Electron affinity, band gap and surface energy of films with (100) faces that contain sulfur

We look at the electron affinity, band gap and surface energy of 10 films with (100) faces that contain sulfur. The numbers are calculated, not measured. The method is PBEsol, and the program is Quantum ESPRESSO 7.5.

| crystal | crystal structure | film | electron affinity (eV) | band gap (eV) | surface energy (J/m²) |
|---|---|---|---|---|---|
| Zn3Se2S(100) | Cmc2_1 | 11.7 Å | 3.780 | 2.10 | 0.38 |
| MgCd4Se4S(100) | Imm2 | 4.3 Å | 3.794 | 1.98 | 0.33 |
| Zn4CdSe4S(100) | Imm2 | 6.0 Å | 3.840 | 1.88 | 0.45 |
| Bi2SO2(100) | I4/mmm | 7.6 Å | 3.340 | 1.65 | 0.58 |
| Pb5Se3S2(100) | I4/mmm | 4.3 Å | 3.259 | 1.57 | 0.27 |
| ZnCd4Se3S2(100) | Imm2 | 8.3 Å | 4.260 | 1.56 | 0.36 |
| ZnCd2SeS2(100) | I-4m2 | 8.1 Å | 4.213 | 1.50 | 0.39 |
| Hg5SeS4(100) | I-4m2 | 4.2 Å | 4.323 | 1.10 | 0.18 |
| MgHg2Te2S(100) | Imm2 | 8.9 Å | 4.694 | 0.58 | 0.26 |
| PbS2(100) | I4/mcm | 12.1 Å | 4.392 | 0.32 | 0.43 |

Look at the band gap and the electron affinity side by side. Where the band gap is larger, the electron affinity is mostly smaller. Compare MgCd4Se4S(100) with Pb5Se3S2(100). The band gap of MgCd4Se4S(100) is larger, 1.98 eV against 1.57 eV. But the electron affinity of MgCd4Se4S(100) is larger, 3.794 eV against 3.259 eV. The largest electron affinity in the table is that of MgHg2Te2S(100). The smallest is that of Pb5Se3S2(100).